Using UPET 0.3.1 at the PET-OMat-S level, we calculated the density and mean nearest-neighbour distance of 10 crystals of space group R-3m. The table summarizes the results. The mean atomic mass requires no calculation, as the formula determines it.

| crystal | density (g/cm³) | mean nearest-neighbour distance (Å) | mean atomic mass (u) |
|---|---|---|---|
| CaSnN2 | 3.93 | 2.055 | 46.7 |
| CuPdSi4 | 5.00 | 2.441 | 47.1 |
| GeSnSe2 | 5.75 | 2.897 | 87.3 |
| CrCuSe2 | 6.39 | 2.594 | 68.4 |
| Cd2TeSe | 6.82 | 2.942 | 107.8 |
| Cs4Au7Sn2 | 8.30 | 3.014 | 165.2 |
| NiMo | 9.54 | 2.666 | 77.3 |
| AlIr | 12.62 | 2.606 | 109.6 |
| IrRu3 | 14.71 | 2.688 | 123.9 |
| FeIr | 16.12 | 2.598 | 124.0 |

- In most cases, the mean nearest-neighbour distance is larger where the mean atomic mass is higher.
- Compared with GeSnSe2, FeIr has a higher mean atomic mass, 124.0 u against 87.3 u, and nevertheless a smaller mean nearest-neighbour distance, 2.598 Å against 2.897 Å.
- Likewise, IrRu3 combines a higher mean atomic mass than Cd2TeSe (123.9 u vs. 107.8 u) with a smaller mean nearest-neighbour distance (2.688 Å vs. 2.942 Å).
- The mean nearest-neighbour distance spans from 2.055 Å for CaSnN2 to 3.014 Å for Cs4Au7Sn2.